None of the values below were measured. The density of states near the Fermi level, change in volume per atom and distance to the site's neighbours of these 16 point defects in crystals that contain sulfur were calculated with r2SCAN+D3(BJ) in VASP 6.6.1.

| crystal | crystal structure | defect | DOS within 0.4 eV of the Fermi level (states/eV per atom) | change in volume (%) | mean distance to neighbours (Å) |
|---|---|---|---|---|---|
| HfNbS4 | P-3m1 | 25% Bi | 0.39 | 9.3 | 3.019 |
| Nb2W2SeS7 | P3m1 | 14.3% Sb | 0.30 | 2.9 | 3.001 |
| NbWSe2S2 | P-6m2 | 25% Sb | 0.36 | 3.1 | 3.000 |
| TaMoSeS3 | P3m1 | Sb-doped, cell of 24 atoms | 0.31 | 1.9 | 2.905 |
| NbMo3Se4S4 | Pm | 12.5% Sb | 0.25 | 1.4 | 2.858 |
| SnTeS | P3m1 | 8.33% Ga | 0.26 | 1.1 | 2.852 |
| TaWS4 | P-6m2 | 6.25% Sb | 0.50 | 2.2 | 2.771 |
| W4Te5S3 | Pm | 25% Ta | 0.31 | 0.8 | 2.750 |
| Pt2Se3S | Pm | 12.5% Sb | 0.28 | 3.1 | 2.654 |
| Pt3Se4S2 | P3m1 | Sb-doped, cell of 36 atoms | 0.17 | -0.8 | 2.637 |
| Nb2CS2 | R-3m | P-doped, cell of 35 atoms | 0.28 | -0.4 | 2.510 |
| Sn4TeS7 | P3m1 | 6.25% Al | 0.20 | -2.4 | 2.475 |
| HfNbSnS6 | P3m1 | Ta-doped, cell of 36 atoms | 0.30 | -1.4 | 2.471 |
| HfTi4Se7S3 | P3m1 | 16.7% P | 0.24 | -0.7 | 2.463 |
| TaMoSe3S | P3m1 | 8.33% P | 0.34 | -0.6 | 2.444 |
| TaMoSe2S2 | P-6m2 | Fe-doped, cell of 24 atoms | 0.24 | -2.5 | 2.346 |

Looking at density of states near the Fermi level alone, TaWS4 with 6.25% Sb leads with 0.50 states/eV per atom, and Sb-doped Pt3Se4S2 trails with 0.17 states/eV per atom. By and large, the higher the density of states near the Fermi level, the larger the change in volume per atom.

TaMoSe3S with 8.33% P and Pt2Se3S with 12.5% Sb go against this tendency. TaMoSe3S with 8.33% P has the higher density of states near the Fermi level (0.34 states/eV per atom against 0.28 states/eV per atom), yet its change in volume per atom is smaller than that of Pt2Se3S with 12.5% Sb: -0.6 % compared with 3.1 %. Among the 4 crystals that contain tungsten, the mean density of states near the Fermi level is 0.37 states/eV per atom. For all the others it is 0.27 states/eV per atom.